Table of change in volume per atom and distance to the site's neighbours for point defects in crystals that contain nickel

The table holds calculated change in volume per atom and distance to the site's neighbours. It covers 12 point defects in crystals that contain nickel. The method is PBEsol, and the program is the unnamed code.

```
crystal     crystal structure                      defect  change in volume (%)  mean distance to neighbours (Å)
Co5NiS8                 F-43m  Cu-doped, cell of 56 atoms                   0.5                            2.198
HfNi2Si2               I4/mmm                      10% Cu                   0.4                            2.290
NiO                 rock salt                    12.5% Au                   7.8                            2.328
Fe3Ni8Pt                 Pmmm                    6.25% Co                   0.1                            2.474
Ni                        fcc                     6.25% W                   2.7                            2.482
Co3Ni2Si10               R-3m                      25% Au                   3.6                            2.589
Ta3NiSi4                   Pm                      25% As                   4.6                            2.628
NiPt3              Cu3Au type                    16.7% Zn                  −2.0                            2.687
Ni3Cu3Sn2                Pmm2  Pt-doped, cell of 32 atoms                   1.0                            2.696
V3Ni                    Pm-3n  Ti-doped, cell of 32 atoms                   0.7                            2.708
NbAl2Ni                 I-4m2                    11.1% Ta                   0.0                            2.718
Ca2NiH4                  Cmmm  Pb-doped, cell of 28 atoms                   1.2                            2.769
```

The change in volume per atom ranges from −2.0 % for NiPt3 with 16.7% Zn to 7.8 % for NiO with 12.5% Au. The changes in volume per atom and the distances to the site's neighbours in this table are not clearly related.